Effective electron mass and shear modulus for crystals of four elements

Using SIESTA with PBE+D3(BJ), we calculated the effective electron mass and shear modulus of 11 crystals of four elements, and the results are collected in the table. Whether every one of these crystals can be made is not shown by calculations like these, and some exist only on paper.

```
crystal,electron mass (mₑ),shear modulus (GPa)
MgZn3Cd2O6 (C2),0.139,27
K4AgAuP2 (C2/m),0.300,15
ZnIn4HgS8 (F-43m),0.094,19
CsSnI2Cl (Pmmm),0.787,8
Al2CuAgSe4 (I-4),0.133,17
KPb2PCl2 (P-6m2),0.568,15
KAgSnF6 (F-43m),0.521,7
KSr2AsBr2 (P-6m2),0.243,14
LuTlPI (R3m),0.583,17
KAgSiF6 (F-43m),0.584,14
Ga4SbAsP2 (P-42m),0.040,42
```

At 42 GPa, the shear modulus of Ga4SbAsP2 is the highest listed. KAgSnF6 sits at the other end with 7 GPa. Sorting by effective electron mass shows a tendency: the larger the effective electron mass, the lower the shear modulus, with some departures. LuTlPI and KSr2AsBr2 run against this tendency: LuTlPI has the larger effective electron mass of the two (0.583 mₑ against 0.243 mₑ), yet its shear modulus is higher (17 GPa against 14 GPa). KAgSiF6 is another exception: its effective electron mass is larger than that of KAgSnF6 (0.584 mₑ vs. 0.521 mₑ), yet its shear modulus is higher (14 GPa vs. 7 GPa). Splitting the table, the 5 crystals that contain potassium average 13 GPa in shear modulus, while the others average 22 GPa.